Calculated surface energy and maximum atomic spin moment for films that contain iron

Using Quantum ESPRESSO 7.5 with PBEsol, the surface energy and maximum atomic spin moment of 8 films that contain iron were calculated, and they are listed in the following table.

\begin{tabular}{lrrrr}
\hline
crystal & crystal structure & film & surface energy (J/m²) & max. spin moment of an atom (μB) \\
\hline
MnFeCo2(010) & Imm2 & 6.0 Å & 2.676 & 3.182 \\
FePt(110) & P4/mmm & 7.6 Å & 2.596 & 3.149 \\
Fe2Co3Ge(10-10) & P-3m1 & 6.9 Å & 2.406 & 2.905 \\
CrFeNiCu(110) & P4mm & 3.4 Å & 2.492 & 2.795 \\
FeCo3(111) & Cu3Au type & 4.0 Å & 2.547 & 2.665 \\
Fe3Sn(0001) & P6\_3/mmc & 8.5 Å & 1.697 & 2.449 \\
Fe2TeSe(100) & Pmmn & 7.8 Å & 0.637 & 1.419 \\
FeSiGe(010) & Ima2 & 8.5 Å & 1.926 & 1.193 \\
\hline
\end{tabular}

As a tendency, the surface energy increases with the maximum atomic spin moment, so crystals with a larger maximum atomic spin moment mostly show a higher surface energy. An exception is Fe2Co3Ge(10-10), whose maximum atomic spin moment of 2.905 μB is larger than that of FeCo3(111) (2.665 μB), while its surface energy, 2.406 J/m², is lower than that of FeCo3(111), 2.547 J/m². MnFeCo2(010) has the largest maximum atomic spin moment in the table, 3.182 μB, and FeSiGe(010) has the smallest, 1.193 μB. The 3 crystals that contain cobalt have a mean maximum atomic spin moment of 2.917 μB, while the others have one of 2.201 μB.